I've put the shear modulus, c-axis lattice thermal conductivity at 300 K and elastic constant C33 of 10 crystals of space group R3m into the table below. The figures come from PBEsol calculations run in the unnamed plane-wave code.

```
crystal    shear modulus (GPa)  c-axis lattice thermal conductivity at 300 K (W/(m K))  C33 (GPa)
GaIn6As7                    27                                                      13      107.2
Ga4In3As7                   33                                                      11      123.6
Hg5Te4Se                    14                                                       1       71.2
AlIn4As5                    28                                                      11      109.2
AlGa4Sb5                    31                                                      22      104.7
Ge11Sn3                     36                                                      14      122.0
Ga3In2N5                    74                                                      30      336.7
Cd3Hg2Te5                   14                                                       2       68.0
Ga3In2P5                    42                                                      21      155.3
In5As3P2                    28                                                      22      110.8
```

Broadly, the higher the elastic constant C33, the higher the shear modulus, though the rule is not strict. AlIn4As5 has a higher elastic constant C33 than AlGa4Sb5 (109.2 GPa against 104.7 GPa), but its shear modulus, 28 GPa, is lower than that of AlGa4Sb5, 31 GPa.